**Calculated density of states near the Fermi level and Fermi velocity for crystals of two elements**

This table gives the density of states near the Fermi level and Fermi velocity of 18 crystals of two elements. The values are results of calculations with PBE in FLEUR MaX-R8.1. Before these calculations, all structures were relaxed with LDA. The mean atomic mass is not a result of the calculations. It follows directly from the formula.

```
crystal	structure	DOS within 0.2 eV of the Fermi level (states/eV per atom)	mean Fermi velocity (×10⁵ m/s)	mean atomic mass (u)
Ce3Sn	Cu3Au type	2.75	1.6	134.77
NiPt	P4/mmm	1.51	3.3	126.89
MnAu	CsCl type	0.64	6.0	125.95
PdSb	NiAs type	0.42	8.3	114.09
InAg2	R3m	0.30	10.7	110.19
HfSi	Cmmm	0.42	5.4	103.29
MoAs	I4_1md	0.69	3.5	85.44
NiPd	R-3m	1.50	3.0	82.56
Co3Pd	Pmm2	0.77	3.2	70.80
CaGe2	P6/mmm	0.38	7.9	61.78
FeNi3	Cu3Au type	0.72	3.0	57.98
MnFe3	P4/mmm	0.99	2.6	55.62
NbN	rock salt	0.47	8.7	53.46
AlCu	WC type	0.24	8.2	45.26
VSi	Cmmm	0.70	4.4	39.51
VN	rock salt	0.80	4.6	32.47
VC	rock salt	0.53	4.9	31.48
VO2	fluorite	0.62	1.5	27.65
```

At the top of the range lies InAg2, with a Fermi velocity of 10.7 ×10⁵ m/s. At the bottom lies VO2, with 1.5 ×10⁵ m/s. An inverse trend is visible. Crystals with a higher density of states near the Fermi level mostly show a lower Fermi velocity. NiPt is an exception. Its density of states near the Fermi level is higher than that of VO2 (1.51 states/eV per atom against 0.62 states/eV per atom). Yet its Fermi velocity, 3.3 ×10⁵ m/s, is higher than that of VO2, 1.5 ×10⁵ m/s.